**Lattice parameter a and maximum atomic spin moment for a set of crystals of the NiAs type**

PBE calculations in VASP give the lattice parameter a and maximum atomic spin moment of the 9 crystals of the NiAs type listed here.

```
crystal   a (Å)  max. spin moment of an atom (μB)
DyBi     4.4139                             4.600
CrPb     4.3319                             3.357
CrAs     3.6487                             2.539
ErS      3.8998                             2.372
FeGe     3.0455                             1.731
TmSb     4.2909                             1.456
FeAs     3.6526                             1.107
FeSi     2.7467                             0.892
CoSe     3.6265                             0.766
```

As a rule, where the lattice parameter a is larger, the maximum atomic spin moment is larger too. Compare TmSb with CrAs: lattice parameter a 4.2909 Å against 3.6487 Å, maximum atomic spin moment 1.456 μB against 2.539 μB. The lattice parameter a of TmSb is larger, and still its maximum atomic spin moment is smaller. FeAs and FeGe also run against the tendency, since the lattice parameter a is larger for FeAs (3.6526 Å against 3.0455 Å) but the maximum atomic spin moment of FeAs (1.107 μB) is smaller than that of FeGe (1.731 μB). The lattice parameter a hardly differs between CrPb (4.3319 Å) and TmSb (4.2909 Å), while the maximum atomic spin moment does (3.357 μB against 1.456 μB).